**Computed isotopically pure lattice thermal conductivity at 300 K and transverse speed of sound for crystals that contain selenium**

For 6 crystals that contain selenium, the table gives the isotopically pure lattice thermal conductivity at 300 K and transverse speed of sound as calculated with PET-MAD-S 1.6 in UPET 0.3.1.

```
crystal     structure  lattice thermal conductivity at 300 K, single isotopes (W/(m K))  transverse speed of sound (km/s)
Zn3Cd2SeS4      I-4m2                                                              4.73                             2.219
PtSnSe4          Imma                                                              7.40                             1.864
MgZn2SeS2       I-4m2                                                             15.46                             2.708
MgZnSe2        Pmc2_1                                                             14.57                             2.277
ZnCdSeS          Pmm2                                                              9.43                             2.120
FeSe2            Pnnm                                                             32.54                             3.562
```

Crystals with a higher transverse speed of sound tend to have a higher isotopically pure lattice thermal conductivity at 300 K as well. An exception is Zn3Cd2SeS4: its transverse speed of sound is higher than that of PtSnSe4 (2.219 km/s against 1.864 km/s), yet its isotopically pure lattice thermal conductivity at 300 K is lower (4.73 W/(m K) against 7.40 W/(m K)).